Calculations with PET-OMAD-S in UPET 0.3.1 give the elastic constant C33, formation energy and shear modulus for the 10 crystals of space group R32 in the table below.

```
crystal    C33 (GPa)  formation energy (eV/atom)  shear modulus (GPa)
Ta3Al2W3       305.1                       -0.10                   92
TaNb2N3        694.2                       -1.36                  193
Ru11Mo         609.3                       -0.01                  177
Ta3Nb3Ge2      247.6                       -0.28                   71
TaW2N3         622.2                       -0.68                  157
GaInS3         127.9                       -0.55                   28
AlInS3         139.4                       -0.81                   36
Ta3Nb3Al2      211.0                       -0.15                   57
Al2Ru3Mo3      360.6                       -0.17                   97
Al2W3Mo3       385.9                       -0.14                  131
```

As a rule of thumb, a higher shear modulus goes with a higher elastic constant C33 in this table, with some exceptions. One exception: Ru11Mo has a higher shear modulus than TaW2N3 (177 GPa against 157 GPa), while its elastic constant C33 is lower (609.3 GPa against 622.2 GPa). Of the crystals in the table, 5 contain aluminium. Their mean elastic constant C33 is 280.4 GPa, while that of the others is 460.2 GPa.